The following table gives calculated values for the formation energy, density of states near the Fermi level and mean nearest-neighbour distance of 11 crystals that contain cobalt. The calculations were carried out in CP2K with PBE.

```
crystal	structure	formation energy (eV/atom)	DOS within 0.2 eV of the Fermi level (states/eV per atom)	mean nearest-neighbour distance (Å)
TaCo2Ir	P4/mmm	-0.368	0.808	2.638
CoGe2	CdI2 type	0.098	0.646	2.431
CoNi2Si6	Immm	-0.386	0.161	2.326
CoPtIr2Si4	Pm	-0.616	0.279	2.369
TiAlCoMo	Pmmm	-0.248	1.108	2.604
ScGa5Co	P4/mmm	-0.439	0.305	2.578
HfGa5Co	P4/mmm	-0.356	0.376	2.576
HfTaCo4Ge4	Cmmm	-0.156	0.598	2.421
Co2NiSi6	P-3m1	-0.386	0.234	2.305
TaCo6Mo	P4/mmm	-0.098	0.945	2.525
Co2PtGe6	Immm	-0.121	0.355	2.491
```

The mean nearest-neighbour distance ranges from 2.305 Å for Co2NiSi6 to 2.638 Å for TaCo2Ir. In most cases, a crystal whose density of states near the Fermi level is higher also has a mean nearest-neighbour distance that is larger.

The tendency does not hold for every pair. Compare CoGe2 and ScGa5Co: CoGe2 has the higher density of states near the Fermi level (0.646 states/eV per atom against 0.305 states/eV per atom), while its mean nearest-neighbour distance is smaller (2.431 Å against 2.578 Å). The same kind of deviation appears for HfTaCo4Ge4 and Co2PtGe6. The density of states near the Fermi level is higher for HfTaCo4Ge4 (0.598 states/eV per atom) than for Co2PtGe6 (0.355 states/eV per atom), and yet HfTaCo4Ge4 has the smaller mean nearest-neighbour distance, 2.421 Å compared with 2.491 Å.